## Formation energy, density and mean nearest-neighbour distance, crystals of space group Cm that contain sulfur

Formation energy, density and mean nearest-neighbour distance were calculated for 11 crystals of space group Cm that contain sulfur with PBE+D3(BJ) in VASP and are collected below. Mean atomic mass is not a calculated result. It follows from the formula.

```
crystal,formation energy (eV/atom),density (g/cm³),mean atomic mass (u),mean nearest-neighbour distance (Å)
Pt4Te3Se4S,-0.36,9.8,125.9,2.55
Pt2TeSeS2,-0.39,9.3,110.1,2.47
Pt3Se4S2,-0.40,9.4,107.2,2.46
WSnS4,-0.42,5.9,71.8,2.44
VSn2Se3S3,-0.50,5.1,69.1,2.50
MoTeS,-0.61,6.7,85.2,2.50
W4Se5S3,-0.70,9.0,102.2,2.46
HfNbSn2S8,-0.90,4.9,63.8,2.51
WMo3Se2S6,-0.91,6.3,68.5,2.42
NbMoSeS3,-1.01,5.5,60.7,2.44
Hf4TeSe3S4,-1.44,7.0,100.6,2.59
```

In most rows a higher density goes with a higher mean atomic mass. Exception: Pt3Se4S2 has the higher density (9.4 g/cm³ vs 9.3 g/cm³ for Pt2TeSeS2), but its mean atomic mass is lower (107.2 u vs 110.1 u). Relation used: density = mean atomic mass / volume per atom. Units: u over Å³, times 1.6605 for g/cm³. Range of density: from 4.9 g/cm³ for HfNbSn2S8 to 9.8 g/cm³ for Pt4Te3Se4S.